# Nitrogen vacancies in crystals that contain nitrogen: maximum gap near the Fermi level and maximum atomic spin moment

For 9 nitrogen vacancies in crystals that contain nitrogen, the table gives maximum gap near the Fermi level and maximum atomic spin moment. The values come from PBE calculations run in GPAW 26.7.0. The structures used here had earlier been relaxed with PBEsol.

<table>
<tr><th>crystal</th><th>crystal structure</th><th>defect</th><th>max. gap near the Fermi level (eV)</th><th>max. spin moment of an atom (μB)</th></tr>
<tr><td>BN</td><td>wurtzite</td><td>N vacancy, +1.5% biaxial strain in the (0001) plane, cell of 35 atoms</td><td>3.17</td><td>0.05</td></tr>
<tr><td>Al2GaN3</td><td>Cm</td><td>N vacancy (site 2 of 6), cell of 35 atoms</td><td>2.45</td><td>0.07</td></tr>
<tr><td>Si3Ge3N8</td><td>R3</td><td>N vacancy (next to 3 Ge), cell of 27 atoms</td><td>1.60</td><td>0.08</td></tr>
<tr><td>Al3GaB2N6</td><td>Cm</td><td>N vacancy (site 6 of 6), cell of 35 atoms</td><td>2.39</td><td>0.09</td></tr>
<tr><td>Si3N4</td><td>P31c</td><td>N vacancy (site 2 of 4), cell of 27 atoms</td><td>2.37</td><td>0.11</td></tr>
<tr><td>ScAl2GaN4</td><td>Pm</td><td>N vacancy (next to 1 Al, 1 Ga and 2 Sc), +3% biaxial strain in the (010) plane, cell of 31 atoms</td><td>1.25</td><td>0.12</td></tr>
<tr><td>Ge2SiN4</td><td>Cc</td><td>N vacancy (site 3 of 4), cell of 27 atoms</td><td>0.75</td><td>0.15</td></tr>
<tr><td>Si5GeN8</td><td>I-4</td><td>N vacancy (next to 1 Ge and 2 Si), cell of 27 atoms</td><td>1.25</td><td>0.16</td></tr>
<tr><td>SiGeN2O</td><td>Cm</td><td>N vacancy (next to 1 Ge and 2 Si), cell of 29 atoms</td><td>1.66</td><td>0.16</td></tr>
</table>

Crystals with a larger maximum atomic spin moment mostly have a smaller maximum gap near the Fermi level. Compare the N vacancy in SiGeN2O with the N vacancy in ScAl2GaN4. The N vacancy in SiGeN2O has the larger maximum atomic spin moment, 0.16 μB against 0.12 μB, and still its maximum gap near the Fermi level of 1.66 eV is larger than the 1.25 eV of the N vacancy in ScAl2GaN4. A mean maximum atomic spin moment of 0.14 μB holds for the 4 crystals that contain germanium, against 0.09 μB for the rest.